Data brief: elastic constant C12, band gap and volume per atom of crystals that contain fluorine

Each row is one of 11 crystals that contain fluorine. The columns give elastic constant C12, band gap and volume per atom. Every value was calculated with PBE, using VASP.

| crystal | C12 (GPa) | band gap (eV) | volume per atom (Å³) |
|---|---|---|---|
| ZnSnPF (P4/mmm) | 28.6 | 0.000 | 19.54 |
| CsTlF3 (cubic perovskite) | 26.8 | 0.000 | 21.99 |
| Rb2KCrF6 (Fm-3m) | 14.8 | 2.449 | 18.04 |
| CsRbClF (P4mm) | 12.1 | 4.781 | 35.65 |
| Rb2NaCrF6 (Fm-3m) | 24.5 | 2.291 | 15.69 |
| NaAsF4 (R-3m) | 65.2 | 3.894 | 13.16 |
| Cs2IF (R-3m) | 11.0 | 3.576 | 41.86 |
| RbNaTiF6 (F-43m) | 18.5 | 4.755 | 17.11 |
| MgSc4ZnN4F4 (F-43m) | 77.8 | 1.849 | 13.29 |
| Ag2F (CdI2 type) | 57.3 | 0.000 | 15.46 |
| KNaGeF6 (F-43m) | 17.5 | 5.694 | 15.82 |

The elastic constant C12 spans from 11.0 GPa for Cs2IF to 77.8 GPa for MgSc4ZnN4F4. The trend is negative. A higher elastic constant C12 usually comes with a smaller volume per atom.

ZnSnPF and KNaGeF6 form an exception. ZnSnPF has a higher elastic constant C12 (28.6 GPa against 17.5 GPa). Its volume per atom is larger all the same (19.54 Å³ against 15.82 Å³). Of the crystals listed, 4 contain rubidium. On average, their elastic constant C12 is 17.5 GPa. For the others it is 40.6 GPa.

Band gaps calculated with PBE are usually smaller than measured ones. Not all of these crystals are known to be makeable. The calculations do not settle this. Some exist only on paper.